# Crystals that contain arsenic: effective electron mass, band gap and effective hole mass

Each row is one of 9 crystals that contain arsenic, and the columns give its effective electron mass, band gap and effective hole mass as calculated with PBE using GPAW. Before these calculations, the structures had been relaxed with a different method, PBEsol. Keep in mind that PBE usually gives band gaps below the measured values.

| crystal | structure | electron mass (mₑ) | band gap (eV) | hole mass (mₑ) |
|---|---|---|---|---|
| AlGa4InAs2P4 | Cm | 0.100 | 1.3 | 0.199 |
| AlGa2SbAs2 | C2 | 0.047 | 0.6 | 0.110 |
| Al3In2As5 | C2 | 0.071 | 1.0 | 0.164 |
| Al2Ga4SbAs4P | C2 | 0.069 | 0.7 | 0.137 |
| Al6Sb3As2P | Cm | 0.121 | 0.5 | 0.212 |
| Ga5As3P2 | Imm2 | 0.065 | 1.0 | 0.139 |
| SiAsPO7 | P2_1 | 0.578 | 3.2 | 2.427 |
| Al3Ga3Sb2As2P2 | Pm | 0.158 | 0.7 | 0.190 |
| FeAsCl | Pmn2_1 | 0.870 | 0.4 | 1.529 |

Crystals with a larger effective hole mass mostly have a larger effective electron mass as well. An exception is AlGa4InAs2P4: its effective hole mass is larger than that of Al3Ga3Sb2As2P2 (0.199 mₑ against 0.190 mₑ), yet its effective electron mass is smaller (0.100 mₑ against 0.158 mₑ). The effective hole mass ranges from 0.110 mₑ for AlGa2SbAs2 up to 2.427 mₑ for SiAsPO7.